## Calculated net spin moments per atom of crystals that contain niobium

Listed below are 11 crystals that contain niobium with their net spin moments per atom. These are calculated values, obtained with r2SCAN in the unnamed code. The structures were not relaxed in these calculations but had been relaxed with PBE before. The mean atomic mass is simply derived from the formula and is not a calculated result.

\begin{tabular}{lrrr}
\hline
crystal & structure & net moment per atom (μB) & mean atomic mass (u) \\
\hline
NbCo4Mo & F-43m & 1.275 & 71 \\
Nb3Co8Mo & P-4m2 & 1.160 & 71 \\
TaNbAl4Co6 & Pmm2 & 0.359 & 61 \\
NbCrP & Pnma & 0.616 & 59 \\
Nb5Mn5Si6 & P31m & 0.832 & 57 \\
Zr2NbMo3N6 & P3m1 & 0.066 & 54 \\
Ti2NbPbO6 & P4/mmm & 0.283 & 49 \\
ZrNb2Cr2N5 & Imm2 & 0.552 & 45 \\
HfNbV2O8 & P2 & 0.250 & 42 \\
TiNbO4 & P-42\_1m & 0.167 & 34 \\
Ti2NbO6 & P-3m1 & 0.111 & 32 \\
\hline
\end{tabular}

Crystals with a larger net spin moment per atom tend, on the whole, to have a higher mean atomic mass as well. An exception can be seen in HfNbV2O8, whose net spin moment per atom (0.250 μB) is larger than that of Zr2NbMo3N6 (0.066 μB), while its mean atomic mass (42 u) is lower than that of Zr2NbMo3N6 (54 u). Another exception is Nb5Mn5Si6, whose net spin moment per atom of 0.832 μB is larger than that of TaNbAl4Co6 (0.359 μB), while its mean atomic mass (57 u) is nonetheless lower than the value for TaNbAl4Co6 (61 u). The calculations do not establish that all of these crystals can be made. Some of them have so far been described only on paper.